**Elemental crystals: calculated Fermi velocity and Poisson's ratio**

The following values of Fermi velocity and Poisson's ratio for 8 elemental crystals are calculated, not measured. The calculations used optB88-vdW as implemented in SIESTA.

| crystal | mean Fermi velocity (×10⁵ m/s) | Poisson's ratio |
|---|---|---|
| Ag (fcc) | 14.379 | 0.37 |
| Ag (hcp) | 13.821 | 0.37 |
| Au (fcc) | 13.817 | 0.42 |
| Mg (fcc) | 11.114 | 0.31 |
| Li (bcc) | 8.410 | 0.35 |
| Fe (bcc) | 4.065 | 0.36 |
| Ni (fcc) | 2.818 | 0.31 |
| Pd (fcc) | 2.701 | 0.38 |

Ag (fcc) has the highest Fermi velocity in the table, at 14.379 ×10⁵ m/s, while Pd has the lowest, at 2.701 ×10⁵ m/s. In this table there is no clear relation between the Poisson's ratio and the Fermi velocity.